## Table of mean nearest-neighbour distance and formation energy for crystals that contain indium

Calculated data: mean nearest-neighbour distance and formation energy of 10 crystals that contain indium. Method: PET-OMat-S. Program: UPET 0.3.1. The mean atomic mass is given for reference. It follows directly from the formula.

<table>
<tr><th>crystal</th><th>structure</th><th>mean nearest-neighbour distance (Å)</th><th>mean atomic mass (u)</th><th>formation energy (eV/atom)</th></tr>
<tr><td>SrIn2Pt</td><td>Cmcm</td><td>2.9010</td><td>128.1</td><td>-0.6770</td></tr>
<tr><td>Ta4InTe4Se4</td><td>F-43m</td><td>2.6271</td><td>128.1</td><td>-0.5601</td></tr>
<tr><td>Na2In3Sn2Pb</td><td>Pmmm</td><td>3.3448</td><td>104.4</td><td>-0.1162</td></tr>
<tr><td>InSe</td><td>I4/mmm</td><td>2.6986</td><td>96.9</td><td>-0.4591</td></tr>
<tr><td>In4As2PN</td><td>Cm</td><td>2.4169</td><td>81.8</td><td>-0.0547</td></tr>
<tr><td>SrInP</td><td>P-6m2</td><td>2.9594</td><td>77.8</td><td>-0.4723</td></tr>
<tr><td>MnInNiCu</td><td>P4/nmm</td><td>2.6280</td><td>73.0</td><td>-0.0231</td></tr>
<tr><td>AlIn3SbN3</td><td>Pm</td><td>2.0581</td><td>66.9</td><td>-0.1251</td></tr>
<tr><td>V3In2N</td><td>P4_132</td><td>2.3104</td><td>66.1</td><td>-0.1280</td></tr>
<tr><td>GaInN2</td><td>Pmc2_1</td><td>2.0237</td><td>53.1</td><td>-0.2128</td></tr>
</table>

There is a tendency here. Crystals with a higher mean atomic mass usually have a larger mean nearest-neighbour distance. An example that breaks the trend is Ta4InTe4Se4, whose mean atomic mass of 128.1 u is higher than the 77.8 u of SrInP, but whose mean nearest-neighbour distance of 2.6271 Å is smaller than the 2.9594 Å of SrInP.

In4As2PN and MnInNiCu also break the trend. In4As2PN has the higher mean atomic mass (81.8 u against 73.0 u), but its mean nearest-neighbour distance of 2.4169 Å is smaller than the 2.6280 Å of MnInNiCu. For mean nearest-neighbour distance, the top value is 3.3448 Å, for Na2In3Sn2Pb. The bottom value is 2.0237 Å, for GaInN2.